**Density of states near the Fermi level and work function across films with (100) faces**

The table lists the density of states near the Fermi level and work function of 6 films with (100) faces, calculated with WC in SIESTA. Geometries were relaxed with PBE before the runs reported here.

<table>
<tr><th>crystal</th><th>crystal structure</th><th>film</th><th>DOS within 0.2 eV of the Fermi level (states/eV per atom)</th><th>work function (eV)</th></tr>
<tr><td>NbMo2(100)</td><td>Fmmm</td><td>8.0 Å</td><td>1.06</td><td>3.47</td></tr>
<tr><td>LaPd2As2(100)</td><td>I4/mmm</td><td>8.7 Å</td><td>0.52</td><td>3.85</td></tr>
<tr><td>Al4CuRu(100)</td><td>P4/nmm</td><td>10.3 Å</td><td>0.45</td><td>4.25</td></tr>
<tr><td>TiVSi3Ge(100)</td><td>C2</td><td>8.3 Å</td><td>0.65</td><td>4.21</td></tr>
<tr><td>Ti2N(100)</td><td>rutile</td><td>5.0 Å</td><td>1.51</td><td>2.59</td></tr>
<tr><td>TiFeSb4(100)</td><td>I422</td><td>13.3 Å</td><td>0.59</td><td>4.59</td></tr>
</table>

- Crystals with a higher density of states near the Fermi level tend to have a smaller work function.
- Compare TiVSi3Ge(100) and LaPd2As2(100): TiVSi3Ge(100) has the higher density of states near the Fermi level, 0.65 states/eV per atom against 0.52 states/eV per atom, yet its work function of 4.21 eV is larger than the 3.85 eV found for LaPd2As2(100).
- The largest work function in the table belongs to TiFeSb4(100) (4.59 eV), the smallest to Ti2N(100) (2.59 eV).